**Results for crystals that contain titanium: Fermi velocity and mean nearest-neighbour distance**

Below are 7 crystals that contain titanium with their Fermi velocity and mean nearest-neighbour distance. All values come from PBE+SOC calculations run in VASP 6.6.1.

```
crystal   structure  mean Fermi velocity (×10⁵ m/s)  mean nearest-neighbour distance (Å)
TiIr3        I4/mmm                             3.5                                 2.74
TiAl3        I4/mmm                             4.5                                 2.72
TiRh3    Cu3Au type                             4.0                                 2.72
TiRu3        I4/mmm                             3.3                                 2.70
TiGa3        I4/mmm                             5.4                                 2.69
TiRu      CsCl type                             7.0                                 2.67
TiN       rock salt                             6.9                                 2.13
```

There is a general tendency for the Fermi velocity to be lower in crystals where the mean nearest-neighbour distance is larger. The tendency does not hold for TiAl3 and TiRu3. With a mean nearest-neighbour distance of 2.72 Å against 2.70 Å, TiAl3 still has a Fermi velocity of 4.5 ×10⁵ m/s, which is higher than the 3.3 ×10⁵ m/s of TiRu3. Similar mean nearest-neighbour distances do not imply similar Fermi velocities: TiRu3 and TiGa3 have mean nearest-neighbour distances of 2.70 Å and 2.69 Å but Fermi velocities of 3.3 ×10⁵ m/s and 5.4 ×10⁵ m/s.